# Calculated density, minimum direct gap and volume per atom of crystals that contain niobium

Calculations with revPBE in VASP were carried out for 7 crystals that contain niobium, and the resulting density, minimum direct gap and volume per atom are collected below. Mean atomic masses were determined from the formulae and are not outputs of the calculations.

| crystal | mean atomic mass (u) | density (g/cm³) | minimum direct gap (eV) | volume per atom (Å³) |
|---|---|---|---|---|
| Ba2NbInO6 (P4/mmm) | 57.84 | 6.3 | 1.34 | 15.4 |
| AgNbO3 (cubic perovskite) | 49.75 | 6.4 | 1.61 | 12.9 |
| ScNbO4 (P-4m2) | 33.64 | 5.0 | 1.96 | 11.2 |
| NbAlO4 (P-4m2) | 30.65 | 4.9 | 2.03 | 10.4 |
| LiNbO3 (cubic perovskite) | 29.57 | 3.9 | 2.47 | 12.5 |
| MgNb2Pb3O9 (P-3m1) | 65.05 | 7.8 | 2.71 | 13.8 |
| Sr3LiNbO6 (R-3c) | 41.70 | 4.7 | 3.41 | 14.8 |

A larger volume per atom mostly goes with a higher mean atomic mass. The tendency does not hold for Ba2NbInO6 compared with MgNb2Pb3O9. With volume per atom values of 15.4 Å³ and 13.8 Å³, their mean atomic masses are 57.84 u and 65.05 u, so the mean atomic mass of Ba2NbInO6 is lower. Values of the volume per atom range from 10.4 Å³ for NbAlO4 to 15.4 Å³ for Ba2NbInO6.